# Elastic constant C44, mean nearest-neighbour distance, bulk modulus and elastic constant C13 across crystals of three elements

The table below gives elastic constant C44, mean nearest-neighbour distance, bulk modulus and elastic constant C13 for 13 crystals of three elements, all calculated with MACE-MPA-0 using MACE.

| crystal | structure | C44 (GPa) | mean nearest-neighbour distance (Å) | bulk modulus (GPa) | C13 (GPa) |
|---|---|---|---|---|---|
| Tl3I2Br | P-6m2 | 8 | 3.4948 | 14 | 10.7 |
| CaMg4Sc | P-6m2 | 16 | 3.1105 | 36 | 20.2 |
| Mg6Sb3As | R-3m | 15 | 2.7598 | 41 | 26.8 |
| BaMgSe2 | R-3m | 25 | 2.9696 | 48 | 32.1 |
| Sc5PtSb3 | P6_3/mcm | 39 | 2.8676 | 73 | 41.0 |
| Al7GaCu4 | R3m | 45 | 2.5032 | 96 | 61.3 |
| Be4InAu3 | R3 | 33 | 2.4338 | 135 | 117.1 |
| NiCuIr | P3m1 | 78 | 2.5382 | 222 | 118.5 |
| Ti2Co3Ir3 | R-3m | 100 | 2.6429 | 234 | 127.5 |
| VFe3N | P4/mmm | 73 | 2.0464 | 196 | 131.3 |
| TiTa3Ru2 | P4/mmm | 76 | 2.7624 | 205 | 172.3 |
| HfTa2C3 | P-3m1 | 247 | 2.2494 | 353 | 217.8 |
| HfW4C5 | P-6m2 | 144 | 2.1975 | 406 | 248.4 |

The largest mean nearest-neighbour distance in the table belongs to Tl3I2Br (3.4948 Å), the smallest to VFe3N (2.0464 Å). Sorting by mean nearest-neighbour distance puts the crystals roughly, but not exactly, in order of falling elastic constant C13. One exception is TiTa3Ru2: its mean nearest-neighbour distance is larger than that of Al7GaCu4 (2.7624 Å against 2.5032 Å), yet its elastic constant C13 is higher (172.3 GPa against 61.3 GPa).